Summary of calculated work function and mean nearest-neighbour distance in films with (001) faces

Below are 17 films with (001) faces with their work function and mean nearest-neighbour distance, each calculated with PBE using VASP 6.6.1.

```
crystal        crystal structure                     film  work function (eV)  mean nearest-neighbour distance (Å)
MoO2(001)               P4_2/mnm                    4.8 Å                3.23                                 1.88
Mn3Cu2O5(001)                  –  11 Å, Cu at the surface                4.47                                 2.03
TiN(001)               rock salt                   12.8 Å                2.93                                 2.08
SnO2(001)               I4_1/amd                    5.2 Å                6.33                                 2.09
ZrN(001)               rock salt                   11.5 Å                2.34                                 2.25
CoNiAs2(001)                Pnnm                   12.7 Å                5.01                                 2.35
GaRu2P(001)                 P2_1                    9.7 Å                4.57                                 2.37
CdO(001)               rock salt                   16.7 Å                4.99                                 2.39
Ga2AsP(001)                 C2/m                   13.6 Å                4.98                                 2.39
AlCo(001)                  P2_13                    9.2 Å                4.50                                 2.39
W2MoSi6(001)                Fmmm                   13.7 Å                4.31                                 2.55
Al2In3P5(001)                  –  14 Å, Al at the surface                4.94                                 2.59
Mg3Ru2(001)               P4_132                    7.0 Å                3.82                                 2.63
Cu2Pd3(001)                    –  10 Å, Cu at the surface                4.49                                 2.64
ZrAs2(001)                  Pnma                   18.2 Å                4.28                                 2.70
Ti2In3(001)                    –  12 Å, Ti at the surface                3.75                                 3.00
In(001)                      bcc                    9.5 Å                3.82                                 3.24
```

Of all the crystals listed, SnO2(001) has the largest work function (6.33 eV) and ZrN(001) the smallest (2.34 eV). Across the table, the work function does not follow the mean nearest-neighbour distance in any obvious way. The mean nearest-neighbour distance of TiN(001) (2.08 Å) is close to that of SnO2(001) (2.09 Å), yet their work function differs clearly, at 2.93 eV and 6.33 eV.